Computed mean nearest-neighbour distance and band gap of films with (10-10) faces

Below are 16 films with (10-10) faces. For each, the mean nearest-neighbour distance and band gap were calculated with WC, using SIESTA 5.4.2.

```
crystal          crystal structure                     film  mean nearest-neighbour distance (Å)  band gap (eV)
MgZn3O4(10-10)                   –  11 Å, Mg at the surface                                 1.94          1.389
ZnSnF6(10-10)                  R-3                    7.6 Å                                 1.96          1.731
Zn3CdO4(10-10)                   –  11 Å, Cd at the surface                                 1.98          0.631
Na2LiF3(10-10)               P-3m1                    5.5 Å                                 2.04          5.890
ZrN(10-10)               NiAs type                    5.5 Å                                 2.20          0.000
ZnS(10-10)                wurtzite                    6.6 Å                                 2.27          2.635
CdS(10-10)                  P6_3mc                   10.9 Å                                 2.47          1.266
Cd3Se2S(10-10)                   –   11 Å, S at the surface                                 2.54          1.385
NiTe(10-10)              NiAs type                   10.3 Å                                 2.60          0.000
CdSe(10-10)                      –  11 Å, Se at the surface                                 2.60          1.245
CuAuSn2(10-10)               P-3m1                   14.7 Å                                 2.65          0.000
AlAg5(10-10)                     –   7 Å, Al at the surface                                 2.74          0.000
MnBi(10-10)              NiAs type                   11.2 Å                                 2.80          0.000
Ag5Au(10-10)                     –   7 Å, Au at the surface                                 2.85          0.000
InAg5(10-10)                     –   7 Å, In at the surface                                 2.85          0.000
CdSn2Te3(10-10)              P-3m1                    7.8 Å                                 2.92          0.514
```

Among these crystals, the mean nearest-neighbour distance of CdSn2Te3(10-10) is largest, namely 2.92 Å. That of MgZn3O4(10-10) is smallest, namely 1.94 Å. The band gap and the mean nearest-neighbour distance tend to move in opposite directions. Where the band gap is larger, the mean nearest-neighbour distance is mostly smaller. Not every pair follows this. CdSe(10-10) has a band gap of 1.245 eV, and ZrN(10-10) one of 0.000 eV. The mean nearest-neighbour distance of CdSe(10-10) is larger, however, at 2.60 Å compared with 2.20 Å.